**Table of minimum direct gaps for crystals that contain magnesium**

The following table contains calculated minimum direct gaps for 14 crystals that contain magnesium. The calculations were done with PBE+D3 in SIESTA. I took the geometries from a prior relaxation with PBE. Unlike the other columns, the mean atomic mass was not calculated but obtained from the formula.

```
crystal	structure	minimum direct gap (eV)	mean atomic mass (u)
MgZn2CdO4	R3m	0.557	41
Mg3Zn3Cd2O8	P3m1	0.716	39
MgZn5O6	Cm	1.254	37
MgZn2CdTe4	Pm	1.278	97
MgZn2O3	P6_3mc	1.478	34
Mg3B2Se6	Pnnm	1.493	52
Mg3B2S6	Pnnm	1.936	26
Mg2SiSnN4	I-4	2.444	31
Mg4CdO5	Immm	2.647	29
Mg2As2O7	C2/m	3.092	28
MgZnSi2N4	Pc	3.985	25
MgH2	rutile	4.570	9
MgSiO3	C2/c	4.615	20
Mg3B2O6	Pnnm	5.475	17
```

There is a general tendency for the minimum direct gap to be smaller when the mean atomic mass is higher. The tendency does not hold for Mg3B2Se6 and MgZn5O6. The mean atomic mass of Mg3B2Se6 is higher (52 u, against 37 u for MgZn5O6). Its minimum direct gap is larger (1.493 eV, against 1.254 eV). Averaged over the 6 crystals that contain zinc, the minimum direct gap is 1.545 eV. For the remaining crystals, the mean is 3.284 eV.